**Substitution energy and change in volume per atom of boron-doped crystals**

This brief covers 9 boron-doped crystals. For each, it gives substitution energy and change in volume per atom. The values come from r2SCAN calculations run in the unnamed code.

| crystal | crystal structure | defect | substitution energy (eV) | change in volume (%) |
|---|---|---|---|---|
| Mo2C | P-31m | B-doped, cell of 27 atoms | 0.15 | 0.6 |
| V2AlC | P6_3/mmc | B-doped, cell of 32 atoms | 0.82 | 0.6 |
| NbSi3C4 | P3m1 | B-doped, cell of 32 atoms | 0.92 | 0.6 |
| Y2CN2O2 | P6_3/mmc | B-doped, cell of 42 atoms | 1.10 | 0.3 |
| ZrHfSi2O8 | I-4m2 | B-doped, cell of 48 atoms | 4.26 | −1.2 |
| WSiC2 | R3m | B-doped, cell of 28 atoms | 1.29 | −2.3 |
| Ge | R-3 | B-doped, cell of 32 atoms | 1.34 | −3.1 |
| CdGeAs2 | I-42d | B-doped, cell of 32 atoms | 1.28 | −3.2 |
| InAs | zinc blende | B-doped, cell of 32 atoms | 1.98 | −4.2 |

No crystal here exceeds B-doped ZrHfSi2O8 in substitution energy, at 4.26 eV. None falls below B-doped Mo2C, at 0.15 eV. The substitution energy and the change in volume per atom tend to move in opposite directions. Crystals with a higher substitution energy mostly have a smaller change in volume per atom. B-doped ZrHfSi2O8 goes against this trend. Its substitution energy is higher than that of B-doped CdGeAs2, 4.26 eV against 1.28 eV. Yet its change in volume per atom is larger, −1.2 % against −3.2 %. Split the table by whether the crystals contain carbon. The 5 that do average 0.86 eV in substitution energy. The rest average 2.21 eV.

The defects are neutral. Their energies refer to atoms exchanged with the pure elements.